We calculated the band gaps of 12 crystals that contain indium with HSE06, using VASP. The results are collected in the table. One column, the mean atomic mass, comes from the formula rather than from the calculations.

```
crystal,structure,band gap (eV),mean atomic mass (u)
Al3InSb4,Pmm2,1.52,85.4
GaInAs2,P4/mmm,0.00,83.6
In4AsP3,P3m1,1.07,78.4
YInS2,R3m,1.58,67.0
Al2GaInCu4O8,C2/m,2.75,38.8
In3Os,P4_2/mnm,0.82,133.7
InP,zinc blende,1.40,72.9
InI,Cmcm,1.86,120.9
In2CuAgTe2Se2,C2,0.83,101.8
Sc2InN3,C2/c,2.51,41.1
In6Te2SeS12,I4/m,2.43,67.0
InCl,Cmcm,1.98,75.1
```

If one sorts the crystals by mean atomic mass, the band gap mostly moves the other way: a higher mean atomic mass tends to come with a smaller band gap. Compare InI with In4AsP3. The mean atomic mass of InI is higher (120.9 u against 78.4 u), while its band gap is larger (1.86 eV against 1.07 eV), contrary to the tendency. The largest band gap in the table belongs to Al2GaInCu4O8, at 2.75 eV. The smallest belongs to GaInAs2, at 0.00 eV.

These calculations say nothing about whether all of the crystals can be made, and several of them exist only on paper.